## Calculated volume per atom, density and bulk modulus of crystals of two elements

For 13 crystals of two elements, the volume per atom, density and bulk modulus were calculated in SIESTA 5.4.2 with PBEsol, and the table collects the results. The mean atomic mass followed directly from the chemical formula.

```
crystal              volume per atom (Å³)  density (g/cm³)  bulk modulus (GPa)  mean atomic mass (u)
SrCa (Pmma)                          44.0            2.410                  22                 63.85
SiO2 (P3_221)                        12.2            2.730                  46                 20.03
Si2Sn (Imma)                         24.4            3.963                  70                 58.29
AlSb (wurtzite)                      29.6            4.172                  54                 74.37
LaAs (zinc blende)                   38.1            4.661                  48                106.92
KSb2 (cubic Laves)                   32.1            4.871                  34                 94.21
NaSb2 (cubic Laves)                  30.2            4.890                  37                 88.84
InP (WC type)                        21.5            5.633                  71                 72.90
CsSb2 (cubic Laves)                  34.6            6.029                  33                125.48
NaBi2 (cubic Laves)                  34.0            7.186                  35                146.98
LaBi3 (Cu3Au type)                   31.0           10.241                  59                191.46
ZnPd3 (Cmmm)                         14.2           11.276                 189                 96.16
AuPt (P4/mmm)                        16.0           20.287                 225                196.03
```

At the top of the range in density stood AuPt with 20.287 g/cm³, and at the bottom SrCa with 2.410 g/cm³. As a tendency, crystals with a higher mean atomic mass also showed a higher density. This did not hold for LaAs and InP. LaAs had a higher mean atomic mass (106.92 u, against 72.90 u for InP), and yet its density was lower: 4.661 g/cm³ against 5.633 g/cm³. The volume per atom was 38.1 Å³ for LaAs and 21.5 Å³ for InP. That difference explained why LaAs was the less dense one even though its atoms were heavier. Another pair that did not follow the tendency was CsSb2 and ZnPd3. CsSb2 had the higher mean atomic mass (125.48 u versus 96.16 u), but its density was lower, at 6.029 g/cm³ against 11.276 g/cm³. With a volume per atom of 34.6 Å³ against 14.2 Å³, CsSb2 ended up less dense than ZnPd3 despite its heavier atoms.